Films with (110) faces: calculated mean nearest-neighbour distance and work function

This table contains 15 films with (110) faces. Their mean nearest-neighbour distance and work function were computed in SIESTA with RPBE.

| crystal | crystal structure | film | mean nearest-neighbour distance (Å) | work function (eV) |
|---|---|---|---|---|
| CrAu4(110) | I4/m | 9.2 Å | 2.86 | 4.5 |
| AgAu(110) | P4/mmm | 10.3 Å | 2.94 | 4.2 |
| SrHg(110) | CsCl type | 8.5 Å | 3.35 | 1.0 |
| KNaAu2(110) | P4/mmm | 8.0 Å | 3.18 | 2.9 |
| Li5Ga6Ru5Ge4(110) | – | 11 Å, Ge at the surface | 2.60 | 4.0 |
| CaLaMg2Ag4(110) | – | 10 Å, Ca at the surface | 2.97 | 2.2 |
| Li5Ga6In4Ru5(110) | – | 11 Å, In at the surface | 2.62 | 3.7 |
| LiGa2Ru(110) | – | 11 Å, Ga at the surface | 2.60 | 3.9 |
| Li5Ga6Ru5Si4(110) | – | 11 Å, Si at the surface | 2.55 | 3.9 |
| BSb(110) | zinc blende | 5.5 Å | 2.29 | 4.9 |
| LaYMg2Ag4(110) | – | 10 Å, Y at the surface | 3.06 | 3.1 |
| AlNi(110) | – | 10 Å, Al at the surface | 2.47 | 4.5 |
| Ti3S2O4(110) | – | 8 Å, S at the surface | 1.98 | 4.8 |
| LaMgAg2(110) | – | 10 Å, La at the surface | 2.99 | 2.1 |
| LaMg2Ag4Pb(110) | – | 10 Å, Pb at the surface | 3.03 | 3.4 |

The smallest mean nearest-neighbour distance was calculated for Ti3S2O4(110) and the largest for SrHg(110), with values of 1.98 Å and 3.35 Å respectively. Where the mean nearest-neighbour distance is larger, the work function is mostly smaller. Against the trend, a larger mean nearest-neighbour distance is found for CrAu4(110) than for Li5Ga6Ru5Si4(110) (2.86 Å and 2.55 Å), whereas the work function of CrAu4(110) is larger: 4.5 eV, compared with 3.9 eV. The mean nearest-neighbour distance is nearly the same for AgAu(110) (2.94 Å) and CaLaMg2Ag4(110) (2.97 Å), but the work function differs clearly: 4.2 eV against 2.2 eV.